Comparing crystals with the fcc structure by Drude plasma energy and product of resistivity and mean free path

Each of the 11 crystals with the fcc structure in this table comes with its Drude plasma energy and product of resistivity and mean free path, as calculated with WC in Elk 10.4.9. These calculations start from structures that had already been relaxed with another method, PBEsol.

```
crystal  Drude plasma energy (eV)  resistivity × mean free path (×10⁻¹⁶ Ω m²)
Ag                            9.2                                       8.327
Au                            8.9                                       8.431
Ca                            4.1                                      11.651
Cu                            9.0                                       6.574
Pd                            7.5                                       4.087
Ba                            2.9                                      19.905
Ir                           10.7                                       3.670
Pt                            8.9                                       3.461
Rh                           10.3                                       3.205
Al                           12.4                                       5.100
Li                            6.7                                       9.377
```

There is a clear tendency here for a larger product of resistivity and mean free path to come with a lower Drude plasma energy. Compare Ag with Pd. Ag has a larger product of resistivity and mean free path, 8.327 ×10⁻¹⁶ Ω m² against 4.087 ×10⁻¹⁶ Ω m², and still its Drude plasma energy, at 9.2 eV, is higher than that of Pd, at 7.5 eV.

The same thing happens with Al and Pt. With 5.100 ×10⁻¹⁶ Ω m², Al has the larger product of resistivity and mean free path of the two (Pt has 3.461 ×10⁻¹⁶ Ω m²), and still its Drude plasma energy is higher, at 12.4 eV against 8.9 eV for Pt. No crystal in the table exceeds the Drude plasma energy of Al, at 12.4 eV, and none falls below that of Ba, at 2.9 eV.